Listed in the table are the densities of 6 crystals that contain gallium, computed with PBE using the VASP 6.6.1 code. The column with the mean atomic mass follows from the formula alone, not from the calculations.

| crystal | structure | mean atomic mass (u) | density (g/cm³) |
|---|---|---|---|
| GaSb | wurtzite | 95.7 | 5.3 |
| Ga4Sb3P | I-42m | 84.4 | 5.1 |
| Ga2SnO4 | P3m1 | 46.0 | 5.8 |
| AlGa3N2 | Pm | 44.0 | 5.1 |
| GaP2 | I4/mmm | 43.9 | 3.7 |
| Ga2H3 | Pm-3m | 28.5 | 4.3 |

The mean atomic mass follows the density fairly well here. In most pairs of crystals, the one with the higher density also has the higher mean atomic mass. One exception is worth pointing out: Ga2SnO4 has a higher density than GaSb (5.8 g/cm³ against 5.3 g/cm³), but its mean atomic mass is lower, 46.0 u compared with 95.7 u. Even with heavier atoms, GaSb ends up less dense than Ga2SnO4. Its volume per atom is 30.0 Å³, compared with 13.2 Å³ for Ga2SnO4. As density is the ratio of mean atomic mass to volume per atom, the larger volume of GaSb explains the result.